The table lists minimum optical phonon frequency, density and maximum zone-centre phonon frequency without LO shift for 7 crystals that contain selenium, calculated with PET-OMAD-S in UPET.

| crystal | structure | min. optical phonon at Γ (cm⁻¹) | density (g/cm³) | max. phonon at Γ, no LO shift (cm⁻¹) |
|---|---|---|---|---|
| Hg4TeSe2S | Cm | 11.5 | 7.949 | 244.9 |
| Cu3Se2 | P4mm | 70.2 | 7.191 | 231.8 |
| ZnPb2SeS2 | I-4m2 | -38.1 | 5.907 | 276.2 |
| Zn2CdSe2S | I-4m2 | 48.5 | 5.209 | 282.5 |
| Mg6WSeO12 | R-3 | 129.9 | 4.728 | 840.8 |
| VMoSe5 | I4mm | -25.7 | 3.735 | 342.4 |
| Li6WSiSe8 | P-42m | 11.9 | 3.135 | 450.8 |

On the whole, the density is lower where the maximum zone-centre phonon frequency without LO shift is higher. The trend does not hold for Hg4TeSe2S and Cu3Se2. Hg4TeSe2S has the higher maximum zone-centre phonon frequency without LO shift, 244.9 cm⁻¹ against 231.8 cm⁻¹, but its density is higher, 7.949 g/cm³ against 7.191 g/cm³. Mean density: 6.355 g/cm³ for the 3 crystals that contain sulfur, 4.697 g/cm³ for the rest. A negative phonon frequency in the table marks an imaginary mode, which means that the structure is not stable as given.